### Maximum atomic spin moment and maximum gap near the Fermi level of point defects in crystals that contain zinc

Here we compare 13 point defects in crystals that contain zinc. For each one the table gives the maximum atomic spin moment and maximum gap near the Fermi level. The values come from r2SCAN calculations in VASP 6.6.1.

```
crystal	crystal structure	defect	max. spin moment of an atom (μB)	max. gap near the Fermi level (eV)
MgZnGe4O10	Amm2	Zn-on-Ge antisite (site 2 of 2), cell of 48 atoms	0.33	2.4
MgZn2O3	R3	Mg vacancy (site 1 of 2), cell of 23 atoms	0.33	2.0
MgZnO2	Pm	Mg vacancy (site 3 of 3), cell of 23 atoms	0.45	1.9
ZnAl2S4	I-4	10% Ge	0.19	1.9
ZnCr2O4	I4_1/amd	O vacancy, cell of 27 atoms	2.94	1.7
ZnSiO3	Imm2	5.56% N	0.54	1.7
MgZnGeO4	C2/m	12.5% N	0.47	1.6
Mg2Zn3O5	Imm2	Ag-doped, cell of 30 atoms	0.33	1.3
ZnAlInSe4	I-4	Cl-doped, cell of 35 atoms	0.28	1.2
ZnAl2Se4	I-4	Al vacancy (site 1 of 2), cell of 34 atoms	0.29	0.9
Zn2GaNO2	Cmc2_1	Pb-doped, cell of 36 atoms	0.17	0.6
Cu2ZnSnS4	I-4	Co-doped, cell of 32 atoms	2.31	0.5
ZnO	P6_3mc	6.25% Cu	0.61	0.3
```

Compare the maximum gap near the Fermi level with the maximum atomic spin moment. No clear trend links them in this set. The mean maximum gap near the Fermi level is 1.8 eV for the 5 crystals that contain magnesium and 1.1 eV for all others.